Point defects in crystals that contain oxygen: maximum atomic spin moment, distance to the site's neighbours, change in volume per atom and density of states near the Fermi level

The following table gives maximum atomic spin moment, distance to the site's neighbours, change in volume per atom and density of states near the Fermi level for 6 point defects in crystals that contain oxygen, as calculated by the unnamed code at the PBEsol level.

```
crystal      crystal structure                      defect  max. spin moment of an atom (μB)  mean distance to neighbours (Å)  change in volume (%)  DOS within 0.4 eV of the Fermi level (states/eV per atom)
Al2NiO4                 spinel  Au-doped, cell of 28 atoms                             1.641                             2.12                 3.323                                                      0.399
Sr3Fe2Cl2O5             I4/mmm                    12.5% Te                             2.878                             3.07                 2.433                                                      0.324
Sr2RuSnO6                 I4/m  Pb-doped, cell of 40 atoms                             1.051                             2.21                 2.043                                                      0.333
Fe2O3                     R-3c  Zn-doped, cell of 40 atoms                             1.020                             2.04                 1.216                                                      0.705
Nb2Cu3O8                   P-1   F-doped, cell of 26 atoms                             0.581                             2.22                 0.934                                                      0.275
VO2                       Pnma                    12.5% Ru                             0.841                             1.99                 0.680                                                      0.503
```

Distance to the site's neighbours: maximum 3.07 Å for Sr3Fe2Cl2O5 with 12.5% Te, minimum 1.99 Å for VO2 with 12.5% Ru. The data show a general tendency for distance to the site's neighbours to fall as density of states near the Fermi level rises. Sr3Fe2Cl2O5 with 12.5% Te departs from the tendency relative to F-doped Nb2Cu3O8: density of states near the Fermi level 0.324 states/eV per atom against 0.275 states/eV per atom, distance to the site's neighbours 3.07 Å against 2.22 Å. Its distance to the site's neighbours is thus larger although its density of states near the Fermi level is higher.